Values of surface energy and work function for films with (100) faces

Below are 14 films with (100) faces. Their surface energy and work function come from calculations with PBE, run in Quantum ESPRESSO 7.5.

| crystal | crystal structure | film | surface energy (J/m²) | work function (eV) |
|---|---|---|---|---|
| WMo(100) | Cmmm | 11.1 Å | 3.6 | 4.0 |
| Fe3Ni2Pt(100) | Cmmm | 7.3 Å | 2.3 | 4.7 |
| TiMo3CN(100) | Imm2 | 6.4 Å | 2.1 | 4.0 |
| LaRu2P2(100) | I4/mmm | 8.1 Å | 1.6 | 4.1 |
| Cu6Pt(100) | C2/m | 12.9 Å | 1.4 | 4.6 |
| Ni3Sb(100) | Pmmn | 6.4 Å | 1.1 | 4.6 |
| NiPdGe2(100) | Pmn2_1 | 3.6 Å | 1.0 | 4.8 |
| GaNi2Bi(100) | Pmn2_1 | 4.0 Å | 1.0 | 4.3 |
| CaSn(100) | Cmcm | 9.6 Å | 0.8 | 3.5 |
| InAg3(100) | I4/mmm | 6.3 Å | 0.7 | 4.1 |
| ScAuGe(100) | P4/nmm | 11.9 Å | 0.7 | 3.8 |
| CaMg2Sn2S5(100) | I4/mmm | 6.0 Å | 0.7 | 4.0 |
| Ag3Sn(100) | Pmmn | 7.3 Å | 0.6 | 4.4 |
| InAg(100) | C2/m | 7.2 Å | 0.5 | 4.1 |

- The largest work function in this set belongs to NiPdGe2(100), and the smallest work function belongs to CaSn(100). Their values are 4.8 eV and 3.5 eV.
- Knowing the surface energy of a crystal here tells us little about its work function. The two are not clearly related.
- Of the crystals in the table, 4 contain nickel. These have a mean work function of 4.6 eV. The other crystals have a mean of 4.1 eV.